## Films that contain germanium: work function, density of states near the Fermi level and mean nearest-neighbour distance

This data set lists the work function, density of states near the Fermi level and mean nearest-neighbour distance of 11 films that contain germanium, all calculated with PBEsol in GPAW.

| crystal | crystal structure | film | work function (eV) | DOS within 0.2 eV of the Fermi level (states/eV per atom) | mean nearest-neighbour distance (Å) |
|---|---|---|---|---|---|
| CaSiGe(11-20) | R3m | 5.8 Å | 3.6 | 0.73 | 2.6187 |
| Ba6SiGe3As2(010) | – | 8 Å, As at the surface | 3.2 | 0.92 | 2.9597 |
| Mn2SiGe(100) | P2_1 | 13.7 Å | 4.4 | 0.63 | 2.3396 |
| FeGe2(101) | I4/mcm | 9.4 Å | 4.5 | 0.58 | 2.4320 |
| TiVNiGe(100) | Pmn2_1 | 4.2 Å | 4.6 | 1.20 | 2.3799 |
| Si3Ge4C(11-20) | P3m1 | 7.5 Å | 4.6 | 0.21 | 2.2152 |
| TaW2Si4Ge2(010) | Cm | 6.9 Å | 4.4 | 0.70 | 2.5625 |
| Si3Ge2C(11-20) | P3m1 | 5.5 Å | 4.8 | 0.41 | 2.1575 |
| Hf3Ge2(100) | P4/mbm | 10.7 Å | 3.9 | 0.87 | 2.6878 |
| Pt2SiGe(100) | Pmn2_1 | 5.4 Å | 4.8 | 0.44 | 2.4110 |
| Ta3Si2Ge4(001) | C2 | 13.4 Å | 4.4 | 0.63 | 2.5939 |

TiVNiGe(100) has the highest density of states near the Fermi level in this set, 1.20 states/eV per atom, while Si3Ge4C(11-20) has the lowest, 0.21 states/eV per atom. There is a tendency, with some exceptions, for the mean nearest-neighbour distance to be larger in crystals where the density of states near the Fermi level is higher.

Compare TiVNiGe(100) with Ta3Si2Ge4(001). Although TiVNiGe(100) has the higher density of states near the Fermi level (1.20 states/eV per atom, against 0.63 states/eV per atom for Ta3Si2Ge4(001)), its mean nearest-neighbour distance of 2.3799 Å is smaller than the 2.5939 Å of Ta3Si2Ge4(001). Averaged over the 8 crystals that contain silicon, the density of states near the Fermi level is 0.58 states/eV per atom. For the remaining crystals the mean is 0.88 states/eV per atom.